Crystals of four elements compared by formation energy and Young's modulus

All values in the table are calculated. They cover the formation energy and Young's modulus of 13 crystals of four elements and come from SevenNet-0 runs in SevenNet.

| crystal | structure | formation energy (eV/atom) | Young's modulus (GPa) |
|---|---|---|---|
| Ba2ZrTaO6 | Fm-3m | -3.0913 | 188.75 |
| Mg3Zn4CdO8 | Pm | -1.8567 | 105.73 |
| Cd4SiSnO8 | C2/m | -1.4846 | 105.28 |
| La2VCuS6 | Fm-3m | -1.1889 | 55.93 |
| Hf3CoPd2Ge3 | Amm2 | -0.7714 | 103.02 |
| Zr2TaWSi4 | Pm | -0.6534 | 140.48 |
| TaWMoN3 | R3 | -0.5179 | 255.82 |
| Zr2Cr2SiC3 | P3m1 | -0.3822 | 223.02 |
| Ga2In2SbP3 | Cm | -0.1980 | 51.68 |
| Ga3InSb2P2 | R3m | -0.1963 | 50.12 |
| NaAgPdH4 | I-4m2 | -0.0966 | 48.43 |
| AlGaAuSb3 | Imm2 | -0.0930 | 23.76 |
| FeCu2SiTe4 | Fmm2 | -0.0630 | 29.82 |

On the whole, the formation energy is lower where the Young's modulus is higher. One exception is TaWMoN3, whose Young's modulus of 255.82 GPa is higher than the 105.73 GPa of Mg3Zn4CdO8, whilst its formation energy, -0.5179 eV/atom, is higher than -1.8567 eV/atom. Zr2Cr2SiC3 and Cd4SiSnO8 go against the tendency too. Although the Young's modulus of Zr2Cr2SiC3 (223.02 GPa) is higher than that of Cd4SiSnO8 (105.28 GPa), the formation energy of Zr2Cr2SiC3 (-0.3822 eV/atom) is higher than that of Cd4SiSnO8 (-1.4846 eV/atom). TaWMoN3 has the highest Young's modulus in the table (255.82 GPa), and AlGaAuSb3 the lowest Young's modulus (23.76 GPa).